# Calculated band gaps for crystals that contain oxygen

Values of band gaps were calculated for 8 crystals that contain oxygen using PBEsol+D3(BJ) in VASP 6.6.1 and are tabulated here. The crystal structures were relaxed with r2SCAN before these calculations. The mean atomic mass is not a calculated result but follows directly from the formula.

| crystal | mean atomic mass (u) | band gap (eV) |
|---|---|---|
| Ba3SrCu4O8 (Cm) | 55 | 0.00 |
| In3Cu5O4 (P2) | 61 | 0.00 |
| BaSn2PbO6 (P4/mmm) | 68 | 1.10 |
| BaCu2O2 (I4_1/amd) | 59 | 1.30 |
| LiBiO3 (R-3) | 53 | 1.31 |
| GeO2 (rutile) | 35 | 1.67 |
| SnSiO4 (Cmmm) | 35 | 2.15 |
| SiGeSn2O8 (P1) | 39 | 2.77 |

Splitting the table, the 3 crystals that contain copper give a mean band gap of 0.43 eV and the others a mean of 1.80 eV. Crystals with a higher mean atomic mass tend to have a smaller band gap, though not without exception. BaSn2PbO6 is an exception to this: its mean atomic mass is higher than that of Ba3SrCu4O8 (68 u against 55 u), yet its band gap is larger (1.10 eV against 0.00 eV).

Band gaps calculated with PBEsol+D3(BJ) are usually smaller than measured ones.